Using ABINIT and PBEsol, we obtained the effective hole mass, minimum direct gap and effective electron mass of 17 crystals of space group Cm, listed in the table that follows.

```
crystal      hole mass (mₑ)  minimum direct gap (eV)  electron mass (mₑ)
Sc3Al2GaN6              0.6                     2.63                0.73
ZrSiC2                  0.5                     0.42                0.61
Sc5AlN6                 0.4                     1.51                0.41
ScAl3O6                 0.8                     3.47                0.40
AlGa3B2N6               0.7                     2.79                0.39
Al2GaP2N                0.5                     0.38                0.36
Al3InO6                 2.2                     1.73                0.33
AlGaO3                  3.8                     3.28                0.31
Y4Sc2GaInN8             0.6                     0.85                0.31
LuGa3O6                 1.0                     2.27                0.27
Al5Ga3N8                0.6                     3.18                0.26
Al2GaSb2P               0.2                     0.84                0.23
Ga2AsP                  0.2                     0.94                0.15
Ga5InN6                 0.4                     1.18                0.13
AlGa2As2P               0.2                     1.24                0.08
Zn3Cd4Te6Se             0.2                     0.71                0.06
AlGaInAs3               0.1                     0.50                0.04
```

As a rule, though not a strict one, the minimum direct gap increases along with the effective hole mass. ZrSiC2 and Ga2AsP run against this pattern. ZrSiC2 has the larger effective hole mass (0.5 mₑ vs. 0.2 mₑ), and still its minimum direct gap, 0.42 eV, is smaller than the 0.94 eV found for Ga2AsP.

The mean minimum direct gap is 2.69 eV among the 4 entries that contain oxygen and 1.32 eV among those that do not. ScAl3O6 has the largest minimum direct gap in the table, at 3.47 eV, and Al2GaP2N has the smallest minimum direct gap, at 0.38 eV.